Maximum atomic spin moments across crystals that contain oxygen

This table brings together 13 crystals that contain oxygen and reports their maximum atomic spin moments, which we compute with LAK in VASP. The structures we use had previously been relaxed with a different method, PBEsol. The formula alone determines the mean atomic mass, so this column is not a calculated result.

| crystal | structure | max. spin moment of an atom (μB) | mean atomic mass (u) |
|---|---|---|---|
| HfTiV2O8 | Pm | 1.06 | 38.0 |
| Na2NiO2 | I4/mmm | 1.38 | 27.3 |
| BaRu2PbO6 | P4/nbm | 1.42 | 64.3 |
| Sr2RuPbO6 | I4/m | 1.94 | 58.0 |
| NbCrS2O10 | P4 | 2.49 | 26.4 |
| Mg3CoSi2O8 | Pmc2_1 | 2.74 | 22.6 |
| CoHg5O6 | P3m1 | 2.74 | 96.5 |
| NdBrO | P4/nmm | 2.79 | 80.0 |
| Li2MnO3 | C2/m | 2.88 | 19.5 |
| BaFePbBiO6 | F-43m | 3.08 | 70.5 |
| VMnO4 | Cmmm | 3.08 | 28.3 |
| TaFeTe2O2 | Cmmm | 3.20 | 87.3 |
| MnCuO2 | P-1 | 3.68 | 37.6 |

We find no clear connection between the maximum atomic spin moment and the mean atomic mass among these crystals. HfTiV2O8 has the smallest maximum atomic spin moment of the set and MnCuO2 the largest, with 1.06 μB and 3.68 μB.